Crystals of three elements: transverse speed of sound, maximum zone-centre phonon frequency without LO shift and elastic constant C12

For 18 crystals of three elements, the transverse speed of sound, maximum zone-centre phonon frequency without LO shift and elastic constant C12 given below were obtained from PET-MAD-S 1.6 calculations carried out in UPET.

| crystal | transverse speed of sound (km/s) | max. phonon at Γ, no LO shift (cm⁻¹) | C12 (GPa) |
|---|---|---|---|
| InAu2Pd (P4/mmm) | 1.2 | 154.74 | 115.09 |
| KTlBr2 (P-3m1) | 1.3 | 131.07 | 12.61 |
| Hg5Se4S (R3m) | 1.3 | 239.37 | 37.79 |
| CuAgSn (I4/mmm) | 1.3 | 169.67 | 49.23 |
| LaPd2Sn (P4/mmm) | 1.3 | 148.94 | 80.97 |
| NaAgCl2 (R-3m) | 1.7 | 184.99 | 27.22 |
| Cu2AgPt (I4/mmm) | 1.9 | 213.90 | 101.78 |
| Cu4SnP4 (P-43m) | 1.9 | 396.89 | 78.27 |
| Ge7Te6Se (R3) | 2.0 | 178.26 | 15.71 |
| BaAlPb (P-6m2) | 2.0 | 258.06 | 24.14 |
| In2CS (R3m) | 2.4 | 545.83 | 51.73 |
| In6PN5 (P3m1) | 2.6 | 576.18 | 92.84 |
| HfCuN2 (P3m1) | 2.7 | 705.93 | 131.92 |
| Na2HCl (R-3m) | 2.7 | 655.51 | 16.43 |
| Hf2Ta3C5 (R-3m) | 3.4 | 659.85 | 133.76 |
| Al7As6P (R3m) | 3.4 | 440.58 | 42.73 |
| Mo2AsP (P-6m2) | 4.1 | 406.58 | 73.76 |
| V4SiC3 (P6_3/mmc) | 5.2 | 704.88 | 113.80 |

A higher maximum zone-centre phonon frequency without LO shift is, for most entries, accompanied by a higher transverse speed of sound. One exception concerns HfCuN2 and Mo2AsP. The maximum zone-centre phonon frequency without LO shift is higher for HfCuN2 (705.93 cm⁻¹) than for Mo2AsP (406.58 cm⁻¹), whereas the transverse speed of sound is lower for HfCuN2 (2.7 km/s) than for Mo2AsP (4.1 km/s). The mean transverse speed of sound is 3.7 km/s for the 3 crystals that contain carbon and 2.1 km/s for all other crystals in the table.